Table entries give the band gaps for 11 crystals of space group P4/nmm. These values come from LDA calculations carried out in ABINIT 10.8.3. Structural relaxation preceded these calculations and was done with PBEsol. The mean atomic mass is not a calculated result. It follows directly from the chemical formula.

| crystal | band gap (eV) | mean atomic mass (u) |
|---|---|---|
| HfSiSe | 0.00 | 95.18 |
| BaCdPF | 0.97 | 74.93 |
| TiCu | 0.00 | 55.71 |
| HfSnSe | 0.00 | 125.39 |
| HfGeSe | 0.00 | 110.03 |
| RbLiSe | 2.21 | 57.13 |
| Li2TiGeO5 | 3.56 | 23.82 |
| BaMnPF | 0.00 | 60.56 |
| YN | 1.04 | 51.46 |
| Li2TiSiO5 | 3.32 | 18.87 |
| ZnPbO2 | 0.35 | 76.14 |

The 3 crystals that contain lithium have a mean band gap of 3.03 eV. For the others, the mean is 0.29 eV. A larger band gap usually goes together with a lower mean atomic mass in this table. The tendency does not hold for BaCdPF and TiCu: BaCdPF has the larger band gap, 0.97 eV against 0.00 eV, but a higher mean atomic mass, 74.93 u against 55.71 u. ZnPbO2 and BaMnPF likewise do not follow the tendency. With 0.35 eV, ZnPbO2 has a larger band gap than BaMnPF, which reaches 0.00 eV. The mean atomic mass of ZnPbO2 is nonetheless higher, at 76.14 u against 60.56 u.